Table of volumes per atom: crystals of space group R-3m that contain oxygen

This table collects 13 crystals of space group R-3m that contain oxygen. Their volumes per atom were calculated with VASP 6.6.1 at the PBE level. Unlike the other columns, the mean atomic mass is worked out from the formula alone.

```json
[
  {"crystal": "CrPdO2", "mean atomic mass (u)": 47.60, "volume per atom (Å³)": 11.8},
  {"crystal": "Ta2SiO3", "mean atomic mass (u)": 73.00, "volume per atom (Å³)": 15.9},
  {"crystal": "Cd5O2", "mean atomic mass (u)": 84.86, "volume per atom (Å³)": 19.9},
  {"crystal": "AlO5", "mean atomic mass (u)": 17.83, "volume per atom (Å³)": 9.5},
  {"crystal": "Sn3Te2O", "mean atomic mass (u)": 104.55, "volume per atom (Å³)": 25.4},
  {"crystal": "Al3O2", "mean atomic mass (u)": 22.59, "volume per atom (Å³)": 14.3},
  {"crystal": "In5O", "mean atomic mass (u)": 98.35, "volume per atom (Å³)": 24.0},
  {"crystal": "SnO3", "mean atomic mass (u)": 41.68, "volume per atom (Å³)": 11.2},
  {"crystal": "Hf2TaO3", "mean atomic mass (u)": 97.65, "volume per atom (Å³)": 15.5},
  {"crystal": "Mg2Zn3O", "mean atomic mass (u)": 43.46, "volume per atom (Å³)": 17.2},
  {"crystal": "SiO2", "mean atomic mass (u)": 20.03, "volume per atom (Å³)": 10.6},
  {"crystal": "MnO", "mean atomic mass (u)": 35.47, "volume per atom (Å³)": 11.5},
  {"crystal": "La3Hf2O3", "mean atomic mass (u)": 102.71, "volume per atom (Å³)": 20.8}
]
```

Looking at mean atomic mass and volume per atom side by side, most crystals with a higher mean atomic mass also show a larger volume per atom. An example that goes the other way: the mean atomic mass of SnO3 (41.68 u) is higher than that of Al3O2 (22.59 u), and still SnO3 has a smaller volume per atom, 11.2 Å³ compared with 14.3 Å³. The volume per atom spans from 9.5 Å³ for AlO5 up to 25.4 Å³ for Sn3Te2O. PBE usually gives volumes slightly larger than measured, so the densities here are likely slightly too low.